### Young's modulus and mean nearest-neighbour distance for a set of crystals that contain gold

This section collects Young's modulus and mean nearest-neighbour distance for 6 crystals that contain gold. The values are results of rVV10 calculations carried out with the unnamed plane-wave code. The mean atomic mass listed in the table is not a calculated result. It follows directly from the chemical formula.

```
crystal	structure	mean atomic mass (u)	Young's modulus (GPa)	mean nearest-neighbour distance (Å)
MnAu	CsCl type	126.0	87.1	2.797
MgAu	CsCl type	110.6	78.5	2.876
AuO2	Cmcm	76.3	67.4	2.012
ZnAu	CsCl type	131.2	46.9	2.782
LiAu	CsCl type	102.0	35.1	2.728
Au2C2SN2O	Pm	61.8	13.9	1.464
```

There is a general tendency for the Young's modulus to be higher in crystals whose mean nearest-neighbour distance is larger. Against this trend, MgAu has a larger mean nearest-neighbour distance than MnAu (2.876 Å versus 2.797 Å), and still the Young's modulus of MgAu is lower: 78.5 GPa against 87.1 GPa. Of all entries, Au2C2SN2O shows the lowest Young's modulus, 13.9 GPa, and MnAu the highest, 87.1 GPa.